On the distance to the site's neighbours and change in volume per atom of point defects in crystals that contain gallium

Using UPET with PET-OMat-S, we computed distance to the site's neighbours and change in volume per atom for 14 point defects in crystals that contain gallium. The values follow.

```
crystal     crystal structure                      defect  mean distance to neighbours (Å)  change in volume (%)
MgAlGaO4                  R3m  Hf-doped, cell of 28 atoms                           2.1265                 11.07
MgGa4CdO8               F-43m                      25% Sn                           2.1671                  7.73
AlGaO3                    R32  Pb-doped, cell of 40 atoms                           2.2500                  3.50
Y2GaN3                   P3m1   S-doped, cell of 24 atoms                           2.6489                  3.44
AlGa2InAs4                 Pm  Pb-doped, cell of 32 atoms                           2.7614                  2.56
AlGa2N3                P6_3mc  Hg-doped, cell of 36 atoms                           2.2497                  2.55
AlGaPN                    R3m  Sn-doped, cell of 28 atoms                           2.3148                  2.35
GaMo3                   Pm-3n  Pb-doped, cell of 32 atoms                           2.8636                  1.75
GaInP2                     Pm  Ge-doped, cell of 24 atoms                           2.5148                  1.21
AlGaIn2O6               P-6m2  Zr-doped, cell of 30 atoms                           2.1664                  0.32
Ga2InN3                P6_3mc   O-doped, cell of 36 atoms                           2.1422                  0.16
ZnGa4CdO8               F-43m  Ni-doped, cell of 28 atoms                           2.0580                 −0.18
GaCdSbSe                  R3m                      25% Ag                           2.6814                 −1.28
GaCuSe2                 I-42d  Be-doped, cell of 40 atoms                           2.2690                 −1.87
```

In this set, the distance to the site's neighbours does not follow the change in volume per atom in any clear way. Crystals that contain oxygen (5 in all) average 4.49 % in change in volume per atom, against 1.21 % for the remaining ones.